Distance to the site's neighbours, change in volume per atom and gap between filled and empty levels in tungsten-doped crystals

For 10 tungsten-doped crystals, the distance to the site's neighbours, change in volume per atom and gap between filled and empty levels were calculated with r2SCAN using the unnamed code, and the results are collected in the following table.

```
crystal	crystal structure	defect	mean distance to neighbours (Å)	change in volume (%)	gap between filled and empty levels (eV)
TaTe4	P4/mcc	W-doped, cell of 40 atoms	2.8530	-0.2	0.0
ZnS	wurtzite	W-doped, cell of 36 atoms	2.3404	0.5	0.5
CuInS2	I-42d	W-doped, cell of 40 atoms	2.3123	-0.9	0.0
Cu2ZnSnS4	I-42m	W-doped, cell of 32 atoms	2.2879	2.8	0.0
SiN2	Pa-3	W-doped, cell of 48 atoms	2.0391	2.9	0.7
HfO2	P4_2/nmc	W-doped, cell of 48 atoms	2.0194	-0.7	2.0
MoO3	P2_1/c	W-doped, cell of 32 atoms	1.9438	-0.1	1.9
Nb2O5	Pbam	W-doped, cell of 28 atoms	1.8688	0.5	0.0
CaMoO4	I4_1/a	W-doped, cell of 48 atoms	1.7878	0.0	3.8
MoPbO4	I4_1/a	W-doped, cell of 24 atoms	1.7867	0.2	3.0
```

Of the crystals listed, 3 contain molybdenum. Their mean gap between filled and empty levels is 2.9 eV, while the mean for all others is 0.5 eV. The gap between filled and empty levels and the distance to the site's neighbours tend to move in opposite directions: most crystals with a larger gap between filled and empty levels have a smaller distance to the site's neighbours. A case that does not fit is that of W-doped SiN2 and W-doped Nb2O5. The gap between filled and empty levels is 0.7 eV for W-doped SiN2 and 0.0 eV for W-doped Nb2O5, and the distance to the site's neighbours is 2.0391 Å and 1.8688 Å, so the crystal with the larger gap between filled and empty levels here has the larger distance to the site's neighbours.